For 6 crystals of space group Imm2 that contain phosphorus, the table lists lattice parameter a and longitudinal speed of sound. These are calculated values, obtained with r2SCAN+D3(BJ) in VASP 6.6.1.

| crystal | a (Å) | longitudinal speed of sound (km/s) |
|---|---|---|
| Ga3SbAsP | 4.050 | 4.87 |
| In3SbAsP | 4.360 | 4.17 |
| Al3Sb2P | 4.180 | 5.56 |
| Ga3As2P | 3.938 | 5.48 |
| In3Sb2P | 4.458 | 3.98 |
| In3As2P | 4.251 | 4.41 |

The lattice parameter a ranges from 3.938 Å for Ga3As2P up to 4.458 Å for In3Sb2P. The table suggests that the lattice parameter a tends to be smaller in crystals whose longitudinal speed of sound is higher, at least as a rule. There are exceptions, such as Al3Sb2P compared with Ga3SbAsP. The longitudinal speed of sound is higher for Al3Sb2P, at 5.56 km/s rather than 4.87 km/s, and yet the lattice parameter a is larger, at 4.180 Å rather than 4.050 Å. Split the table into the 3 crystals that contain indium and the rest, and the mean lattice parameter a is 4.356 Å in the first group and 4.056 Å in the second.